**Point defects in crystals that contain sulfur: computed change in volume per atom, substitution energy and distance to the site's neighbours**

The table lists 13 point defects in crystals that contain sulfur. For each, the change in volume per atom, substitution energy and distance to the site's neighbours come from SevenNet-l3i5 calculations run in SevenNet 0.13.0.

| crystal | crystal structure | defect | change in volume (%) | substitution energy (eV) | mean distance to neighbours (Å) |
|---|---|---|---|---|---|
| MgZn2Cd2S5 | R3m | Te-doped, cell of 40 atoms | 2.04 | 1.467 | 2.6714 |
| KLuS2 | C2/m | Bi-doped, −1.5% biaxial strain in the (10-10) plane, cell of 36 atoms | 1.84 | 4.503 | 2.9783 |
| Bi2SO2 | I4/mmm | N-doped, cell of 25 atoms | 1.63 | 3.685 | 2.2700 |
| Nb2BiSbS4 | P-3m1 | Br-doped, cell of 32 atoms | 1.42 | 0.753 | 2.6620 |
| CdS2 | Pa-3 | Se-doped, cell of 24 atoms | 1.07 | 0.030 | 2.2466 |
| CdS | rock salt | Au-doped, cell of 32 atoms | 0.66 | 1.493 | 2.6919 |
| ZnS | wurtzite | P-doped, cell of 36 atoms | 0.58 | 1.809 | 2.3205 |
| Cr4AlCuS8 | F-43m | Mn-doped, cell of 28 atoms | 0.43 | 0.577 | 2.4539 |
| Lu2MgS4 | spinel | Ag-doped, cell of 28 atoms | 0.41 | 2.851 | 2.5543 |
| Cd5Te4S | R3m | In-doped, cell of 30 atoms | 0.34 | 0.170 | 2.7734 |
| Cd6SeS5 | P3m1 | In-doped, cell of 36 atoms | 0.03 | 0.005 | 2.6026 |
| MgCdS2 | P3m1 | Al-doped, cell of 36 atoms | -1.27 | -1.006 | 2.2991 |
| Zn2CdSeS2 | P3m1 | Li-doped, cell of 24 atoms | -2.34 | -0.710 | 2.4366 |

The change in volume per atom ranges from -2.34 % for Li-doped Zn2CdSeS2 to 2.04 % for Te-doped MgZn2Cd2S5. As a tendency, a higher substitution energy goes with a larger change in volume per atom.

Not every pair follows the tendency. Ag-doped Lu2MgS4 has a higher substitution energy than Br-doped Nb2BiSbS4 (2.851 eV against 0.753 eV), yet its change in volume per atom of 0.41 % is smaller than the 1.42 % of Br-doped Nb2BiSbS4. N-doped Bi2SO2 is another exception. Its substitution energy is higher than that of Te-doped MgZn2Cd2S5 (3.685 eV against 1.467 eV), yet its change in volume per atom is smaller (1.63 % against 2.04 %).